The density and volume per atom of crystals that contain nickel

This table gives calculated density and volume per atom for 10 crystals that contain nickel. The method is r2SCAN, and the program is the unnamed code. The mean atomic mass is not a calculated result. It follows directly from the formula.

| crystal | structure | mean atomic mass (u) | density (g/cm³) | volume per atom (Å³) |
|---|---|---|---|---|
| NiPt3W | Cm | 165.55 | 19.14 | 14.4 |
| Zn2NiPt | Pmmm | 96.13 | 12.35 | 12.9 |
| NiPt3Si4 | Pm | 94.53 | 10.98 | 14.3 |
| CsNiCl3 | P6_3/mmc | 59.59 | 3.68 | 26.9 |
| Fe2Co3Ni3 | P4mm | 58.07 | 8.84 | 10.9 |
| CoNiAsP | P-3m1 | 55.88 | 7.19 | 12.9 |
| TiNi | P4/nmm | 53.28 | 6.58 | 13.5 |
| Ni3PdSi4 | Pmc2_1 | 49.35 | 6.48 | 12.6 |
| Sr3NiO4 | Pm-3m | 48.19 | 5.18 | 15.4 |
| CoNi2RuSi8 | P2/m | 41.84 | 5.23 | 13.3 |

The mean atomic mass and the density tend to rise together: a higher mean atomic mass usually comes with a higher density. CsNiCl3 and TiNi go against the tendency. With 59.59 u against 53.28 u, the mean atomic mass of CsNiCl3 is higher, while its density, 3.68 g/cm³, is lower than that of TiNi, 6.58 g/cm³. Although CsNiCl3 has the heavier atoms, it is the less dense of the two. Its atoms take up more room, 26.9 Å³ against 13.5 Å³ for TiNi, and that is the reason. The density ranges from 3.68 g/cm³ for CsNiCl3 to 19.14 g/cm³ for NiPt3W. For the density, the mean is 14.16 g/cm³ over the 3 crystals that contain platinum and 6.17 g/cm³ over all others.